### Crystals that contain iodine: formation energy and effective hole mass

Calculations with r2SCAN in VASP 6.6.1 were carried out for 11 crystals that contain iodine, and the resulting formation energy and effective hole mass are tabulated below.

```
crystal      structure  formation energy (eV/atom)  hole mass (mₑ)
Ag2ICl            P3m1                      -0.483           0.608
RbAuI3            C2/m                      -0.934           0.453
Cs4Au4I7Br5       Cmm2                      -1.057           0.118
Cs2AgBiI5Br       I4mm                      -1.191           0.358
Rb2LiSbI6        Fm-3m                      -1.239           0.865
CsSnI2Br          Imma                      -1.281           0.049
KTlI2            P-3m1                      -1.330           1.168
Cs2TeICl5         I4mm                      -1.438           1.571
Na3ScI4F2       I4/mmm                      -2.110           1.911
Ca4I5Br3            Cm                      -2.142           1.327
Sr2IBrCl2        P-6m2                      -2.353           2.196
```

A formation energy of -0.483 eV/atom is calculated for Ag2ICl, the highest value in the table. The lowest, -2.353 eV/atom, belongs to Sr2IBrCl2. Crystals with a larger effective hole mass tend to have a lower formation energy. An exception is Ag2ICl: its effective hole mass is larger than that of CsSnI2Br (0.608 mₑ against 0.049 mₑ), yet its formation energy is higher (-0.483 eV/atom against -1.281 eV/atom).